The surface energy, net spin moment per atom and density of states near the Fermi level given here for 10 films with (001) faces that contain nickel were obtained by calculation, with PBEsol as the method and Quantum ESPRESSO as the code.

<table>
<tr><th>crystal</th><th>crystal structure</th><th>film</th><th>surface energy (J/m²)</th><th>net moment per atom (μB)</th><th>DOS within 0.2 eV of the Fermi level (states/eV per atom)</th></tr>
<tr><td>Fe2CoNi(001)</td><td>Cmcm</td><td>6.1 Å</td><td>2.394</td><td>2.014</td><td>0.9</td></tr>
<tr><td>MnFe2Ni3(001)</td><td>P2/m</td><td>6.1 Å</td><td>2.516</td><td>1.762</td><td>1.1</td></tr>
<tr><td>FeNi(001)</td><td>C2/m</td><td>17.0 Å</td><td>2.769</td><td>1.668</td><td>0.9</td></tr>
<tr><td>FeNi2(001)</td><td>P2/m</td><td>6.0 Å</td><td>2.466</td><td>1.412</td><td>1.0</td></tr>
<tr><td>CoNi(001)</td><td>Fd-3m</td><td>3.5 Å</td><td>2.765</td><td>1.287</td><td>1.3</td></tr>
<tr><td>Co2Ni3(001)</td><td>Immm</td><td>12.2 Å</td><td>2.991</td><td>1.105</td><td>1.2</td></tr>
<tr><td>Ni(001)</td><td>fcc</td><td>10.4 Å</td><td>2.666</td><td>0.655</td><td>1.6</td></tr>
<tr><td>NiPd(001)</td><td>C2/m</td><td>4.3 Å</td><td>2.119</td><td>0.555</td><td>1.6</td></tr>
<tr><td>NiPd3(001)</td><td>C2/c</td><td>4.4 Å</td><td>1.733</td><td>0.494</td><td>1.6</td></tr>
<tr><td>NiAu(001)</td><td>C2/m</td><td>8.6 Å</td><td>1.588</td><td>0.235</td><td>1.3</td></tr>
</table>

In general, a larger net spin moment per atom goes along with a lower density of states near the Fermi level in these crystals, with some exceptions. The comparison between Ni(001) and NiAu(001) departs from this pattern, since Ni(001) has the larger net spin moment per atom, 0.655 μB against 0.235 μB, while its density of states near the Fermi level is higher, 1.6 states/eV per atom against 1.3 states/eV per atom.